Results for crystals of space group P4/mmm: band gaps

For 6 crystals of space group P4/mmm we calculated band gaps with r2SCAN, using VASP, and collected the results in the table. The geometries were taken from an earlier relaxation with r2SCAN+D3(BJ). Unlike the other columns, the mean atomic mass comes from the formula and was not calculated.

```
crystal     mean atomic mass (u)  band gap (eV)
HgPbF6                     65.22           0.00
Rb2CdCl2F2                 56.03           4.08
HgGeF6                     48.40           0.00
Na2CdCl2F2                 38.18           3.79
Cs2CdCl2F2                 69.59           4.07
K2CdCl2F2                  42.79           4.11
```

The band gap shows no steady trend along Na2CdCl2F2 3.79 eV, K2CdCl2F2 4.11 eV, Rb2CdCl2F2 4.08 eV, Cs2CdCl2F2 4.07 eV, although only one element is replaced, down its group. Sorting the crystals by mean atomic mass leaves the band gaps without a clear trend.